# Comparing crystals that contain carbon by volume per atom, Debye temperature and Young's modulus

For 9 crystals that contain carbon, the table gives the volume per atom, Debye temperature and Young's modulus as calculated with PET-OMAD-S. The calculations were run in UPET 0.3.1.

\begin{tabular}{lrrrr}
\hline
crystal & structure & volume per atom (Å³) & elastic Debye temperature (K) & Young's modulus (GPa) \\
\hline
Si7C & P3m1 & 17.43 & 607.6 & 142.03 \\
Si2Ge2C & Cm & 16.54 & 509.5 & 164.80 \\
ScRh6Te2C2 & Pm & 15.14 & 244.2 & 84.42 \\
TaAlSiC & R3m & 13.01 & 459.3 & 215.31 \\
W2C & CdI2 type & 12.36 & 374.9 & 305.81 \\
Nb8C5N & Cmmm & 12.23 & 592.2 & 341.16 \\
V2AlC & R-3m & 11.80 & 565.0 & 192.93 \\
Sc3ZrB2C4 & Amm2 & 11.52 & 618.9 & 194.33 \\
V2WC3 & P-62c & 9.41 & 719.3 & 494.51 \\
\hline
\end{tabular}

Looking at the Young's modulus column, V2WC3 comes out on top with 494.51 GPa and ScRh6Te2C2 at the bottom with 84.42 GPa. As a general tendency, the volume per atom and the Young's modulus move in opposite directions: crystals whose volume per atom is larger usually have a lower Young's modulus. This does not hold for TaAlSiC and V2AlC. Although TaAlSiC has the larger volume per atom of the two (13.01 Å³ against 11.80 Å³), its Young's modulus is higher, at 215.31 GPa against 192.93 GPa.